For 14 crystals that contain sulfur, the effective hole mass and maximum zone-centre phonon frequency without LO shift were calculated with r2SCAN+rVV10 using VASP 6.6.1, and the results are given below.

| crystal | structure | hole mass (mₑ) | max. phonon at Γ, no LO shift (cm⁻¹) |
|---|---|---|---|
| HfTiS4 | P-3m1 | 2.57 | 366.27 |
| SiS2 | Ibam | 1.53 | 622.51 |
| HfSnS4 | P-3m1 | 0.92 | 361.27 |
| MoS2 | R3m | 0.73 | 468.78 |
| WS2 | P6_3/mmc | 0.65 | 441.11 |
| Al2SeS | P-6m2 | 0.58 | 484.93 |
| B2S3 | R-3c | 0.56 | 874.67 |
| GaInS2 | P-3m1 | 0.40 | 332.18 |
| Ga2SeS | P-6m2 | 0.39 | 352.21 |
| Ge2SeS | Pmn2_1 | 0.35 | 316.49 |
| ZrHfSeS3 | P3m1 | 0.33 | 335.94 |
| HfSeS | P3m1 | 0.32 | 307.83 |
| BiSbTe2S | R3m | 0.17 | 204.79 |
| Pb2SeS | P4/nmm | 0.14 | 185.13 |

At 874.67 cm⁻¹, B2S3 showed the highest maximum zone-centre phonon frequency without LO shift of the table. Pb2SeS showed the lowest maximum zone-centre phonon frequency without LO shift, at 185.13 cm⁻¹. As a tendency, the effective hole mass was larger for crystals with a higher maximum zone-centre phonon frequency without LO shift. One exception was B2S3: its maximum zone-centre phonon frequency without LO shift was higher than that of HfTiS4 (874.67 cm⁻¹ against 366.27 cm⁻¹), yet its effective hole mass was smaller (0.56 mₑ against 2.57 mₑ). The comparison of Al2SeS with HfSnS4 gave another exception. Al2SeS had the higher maximum zone-centre phonon frequency without LO shift, at 484.93 cm⁻¹ against 361.27 cm⁻¹, and yet its effective hole mass was smaller, at 0.58 mₑ against 0.92 mₑ. A similar maximum zone-centre phonon frequency without LO shift did not mean a similar effective hole mass: HfTiS4 and HfSnS4 had 366.27 cm⁻¹ and 361.27 cm⁻¹, yet 2.57 mₑ and 0.92 mₑ.